Below: formation energy and density for 17 crystals that contain niobium, as calculated with r2SCAN+D3(BJ)-ATM in the unnamed plane-wave code. Unlike the other columns, the mean atomic mass followed directly from the formula.

| crystal | structure | formation energy (eV/atom) | mean atomic mass (u) | density (g/cm³) |
|---|---|---|---|---|
| NbSi2Bi | P6_3mc | 0.685 | 89.5 | 5.617 |
| NbW2CN2 | Cm | -0.657 | 83.4 | 13.313 |
| NbMoSe4 | Pmma | -0.858 | 84.1 | 6.497 |
| Nb2PdSe2S4 | C2/m | -0.973 | 64.3 | 5.229 |
| Nb4CN3 | P3m1 | -1.029 | 53.2 | 8.043 |
| NbV3N4 | P4/mmm | -1.147 | 37.7 | 6.809 |
| HfNb2SnS8 | P3m1 | -1.209 | 61.6 | 4.821 |
| ZrNbCN | P4mm | -1.228 | 52.5 | 7.475 |
| Nb2Br7Cl | Cm | -1.311 | 78.1 | 4.487 |
| NbIrRu2O8 | Imm2 | -1.569 | 51.3 | 7.861 |
| NbPO4 | Cmcm | -2.416 | 31.3 | 4.754 |
| KNbO3 | cubic perovskite | -2.801 | 36.0 | 4.709 |
| KLiTaNbO6 | R3 | -2.826 | 41.6 | 5.581 |
| Ti2NbWO8 | Cm | -2.849 | 41.7 | 5.934 |
| K2TaNbO6 | Fm-3m | -2.881 | 44.8 | 5.872 |
| YScNb2O8 | P2 | -3.413 | 37.3 | 5.238 |
| YScTaNbO8 | P2 | -3.470 | 44.6 | 6.176 |

The table showed a tendency for the mean atomic mass to be higher in crystals whose formation energy was higher. Against this tendency, the mean atomic mass of NbPO4 (31.3 u) was lower than that of YScTaNbO8 (44.6 u), even though NbPO4 had the higher formation energy (-2.416 eV/atom against -3.470 eV/atom).